The minimum direct gaps of crystals of three elements

The table below lists the minimum direct gaps of 16 crystals of three elements, calculated with revTPSS in VASP 6.6.1. Before these calculations, all structures were relaxed with r2SCAN. The mean atomic mass follows from the chemical formula, so it does not depend on the calculations.

| crystal | minimum direct gap (eV) | mean atomic mass (u) |
|---|---|---|
| Li2SiO3 (Cmc2_1) | 5.779 | 15.0 |
| LaVO4 (I4_1/amd) | 3.236 | 42.3 |
| K3NbO8 (I-42m) | 3.157 | 28.2 |
| Na3SbO4 (I-43m) | 2.623 | 31.8 |
| Na3BN2 (P2_1/c) | 1.972 | 18.0 |
| NaTaN2 (R-3m) | 1.900 | 58.0 |
| MgCdS2 (P4/mmm) | 1.645 | 50.2 |
| AgHF2 (R-3m) | 1.643 | 36.7 |
| HfWO5 (I4mm) | 1.580 | 63.2 |
| SiSn5C6 (P31m) | 1.344 | 57.8 |
| NbFeSb (half-Heusler) | 1.239 | 90.2 |
| Ag3PO4 (R3c) | 0.700 | 52.3 |
| Pb6SeS5 (C2/m) | 0.407 | 123.5 |
| MgCd3O4 (Amm2) | 0.323 | 53.2 |
| Ag3AsO4 (R3c) | 0.288 | 57.8 |
| AlIn3Sb4 (Amm2) | 0.194 | 107.3 |

For most pairs of crystals, the one with the higher mean atomic mass has the smaller minimum direct gap. NaTaN2 and Ag3PO4 run against this tendency. NaTaN2 has the higher mean atomic mass of the two (58.0 u and 52.3 u), while its minimum direct gap is larger (1.900 eV and 0.700 eV). HfWO5 and MgCd3O4 form a further exception: the higher mean atomic mass belongs to HfWO5 (63.2 u compared with 53.2 u), yet its minimum direct gap is larger (1.580 eV compared with 0.323 eV). The minimum direct gap ranges from 0.194 eV for AlIn3Sb4 to 5.779 eV for Li2SiO3.